We calculated the elastic constant C33, mean nearest-neighbour distance and shear modulus of 17 crystals of space group P3m1 with PET-MAD-S 1.6 as implemented in UPET, and the table that follows reports the values obtained.

```
crystal,C33 (GPa),mean nearest-neighbour distance (Å),shear modulus (GPa)
ZrTa5CN5,575,2.196,178.4
NbVBC,492,1.968,175.8
ZrHf2C2N,415,2.292,164.1
NbAl2WN4,545,1.918,116.8
Ta2NbSiC4,319,2.005,88.0
Ga2InB3N6,666,1.695,64.2
Al3As2P,145,2.415,41.8
Sc2GaN3,111,2.027,41.5
Zn2BeS3,167,2.214,41.4
Al6SbAs3P2,149,2.441,38.5
Zn4TeSeS2,124,2.394,29.9
BaZn2TeC,136,2.405,27.6
GaIn3Sb2As2,106,2.622,25.5
Si3Sn4Pb9,68,2.781,15.3
Cd3HgTe2Se2,72,2.715,12.6
Cd5HgTe3S3,76,2.642,12.1
CsTiTlBr6,16,2.736,4.6
```

On the whole, the shear modulus is higher where the elastic constant C33 is higher, even if not every pair of crystals follows this pattern. One pair that departs from this trend is Ga2InB3N6 and NbVBC. Although the elastic constant C33 of Ga2InB3N6 is higher (666 GPa compared with 492 GPa), its shear modulus of 64.2 GPa is lower than the 175.8 GPa found for NbVBC.

In the results for Zn2BeS3 and Al3As2P, the expected ordering is broken once more, as the shear modulus of Zn2BeS3, 41.4 GPa, is lower than the 41.8 GPa of Al3As2P, even though Zn2BeS3 has the higher elastic constant C33, with 167 GPa compared with 145 GPa. Within the table, ZrTa5CN5 has the highest shear modulus, at 178.4 GPa, while CsTiTlBr6 has the lowest, at 4.6 GPa. The 5 crystals that contain carbon have a mean shear modulus of 126.8 GPa, while the remaining crystals average 37.0 GPa.